### Computed density of states near the Fermi level, substitution energy, change in volume per atom and distance to the site's neighbours of aluminium-doped crystals

The table below lists the density of states near the Fermi level, substitution energy, change in volume per atom and distance to the site's neighbours of 12 aluminium-doped crystals. I calculated all values with HSE06 in the unnamed code.

| crystal | crystal structure | defect | DOS within 0.4 eV of the Fermi level (states/eV per atom) | substitution energy (eV) | change in volume (%) | mean distance to neighbours (Å) |
|---|---|---|---|---|---|---|
| MoSi2 | I4/mmm | Al-doped, cell of 27 atoms | 0.16 | 0.3 | 0.57 | 2.632 |
| Y5Si3 | P6_3/mcm | Al-doped, cell of 32 atoms | 0.44 | 1.2 | 1.05 | 3.228 |
| VB2 | P6/mmm | Al-doped, cell of 24 atoms | 0.29 | 4.7 | 5.59 | 1.927 |
| Hf2Ge | I4/mcm | Al-doped, cell of 24 atoms | 0.34 | 1.1 | 0.64 | 2.803 |
| CaAu2Ge2 | I4/mmm | Al-doped, cell of 25 atoms | 0.28 | -0.4 | -0.10 | 2.528 |
| InNi | CsCl type | Al-doped, cell of 32 atoms | 0.32 | -0.7 | -1.24 | 2.563 |
| InP | rock salt | Al-doped, cell of 32 atoms | 0.40 | -0.5 | -1.30 | 2.585 |
| Mg2Pd3Si | R-3m | Al-doped, cell of 24 atoms | 0.22 | 0.1 | 0.83 | 2.492 |
| HfB2 | P6/mmm | Al-doped, cell of 54 atoms | 0.08 | 3.8 | 2.10 | 1.995 |
| MgGa3Ni4 | R-3m | Al-doped, cell of 32 atoms | 0.30 | -0.5 | -0.17 | 2.462 |
| Ru2B3 | P6_3/mmc | Al-doped, cell of 40 atoms | 0.16 | 1.5 | 2.44 | 2.310 |
| InTe | rock salt | Al-doped, cell of 32 atoms | 0.39 | 0.2 | -0.78 | 2.912 |

On the whole, the density of states near the Fermi level is higher where the distance to the site's neighbours is larger, though not in every case. The tendency does not hold for Al-doped MoSi2 and Al-doped MgGa3Ni4. The distance to the site's neighbours of Al-doped MoSi2 is 2.632 Å and that of Al-doped MgGa3Ni4 is 2.462 Å, but the density of states near the Fermi level of Al-doped MoSi2, 0.16 states/eV per atom, is lower than the 0.30 states/eV per atom of Al-doped MgGa3Ni4.

Of all the crystals here, Al-doped Y5Si3 has the highest density of states near the Fermi level (0.44 states/eV per atom), while Al-doped HfB2 has the lowest (0.08 states/eV per atom). Averaged over the 3 crystals that contain boron, the density of states near the Fermi level is 0.18 states/eV per atom, compared with 0.32 states/eV per atom for the remaining crystals. Compare Al-doped MoSi2 with Al-doped InP. With 2.632 Å and 2.585 Å, the two are almost alike in distance to the site's neighbours, yet the density of states near the Fermi level is 0.16 states/eV per atom for Al-doped MoSi2 and 0.40 states/eV per atom for Al-doped InP. For these neutral defects, the energies refer to atoms exchanged with the pure elements.